Using GPAW 26.7.0 and PBE, we calculated the defect formation energy and gap between filled and empty levels of 8 point defects in crystals that contain silicon, and the table that follows lists them for each crystal.

```
crystal,crystal structure,defect,defect formation energy (eV),gap between filled and empty levels (eV)
Si7Ge2C3,Cm,"Ge-on-C antisite (site 1 of 3), cell of 36 atoms",-0.9,0.000
SiGe7,Amm2,"Ge-on-Si antisite, cell of 32 atoms",-0.1,0.000
Si5Ge5Sn2,P3m1,"Si-on-Ge antisite (site 2 of 5), cell of 36 atoms",0.1,0.000
Si3Ge4Sn,R3m,"Ge vacancy (site 8 of 8), cell of 47 atoms",0.1,0.000
Si7Ge,R3m,"Si vacancy (site 2 of 7), cell of 31 atoms",2.9,0.263
Si2GeSnO8,Cmmm,"O vacancy (next to 1 O, 2 Si and 1 Sn), cell of 23 atoms",3.6,2.306
Si6GeC5,P31m,"C-on-Si antisite (site 1 of 3), cell of 36 atoms",3.7,0.817
Si5PbC6,P3m1,"Pb-on-Si antisite (site 5 of 5), cell of 36 atoms",3.9,0.335
```

On the whole, the gap between filled and empty levels rises along with the defect formation energy: where the defect formation energy is higher, the gap between filled and empty levels is usually larger too. Contrary to this tendency, the Pb-on-Si antisite in Si5PbC6 has a higher defect formation energy than the O vacancy in Si2GeSnO8 (3.9 eV against 3.6 eV), while its gap between filled and empty levels is smaller (0.335 eV against 2.306 eV).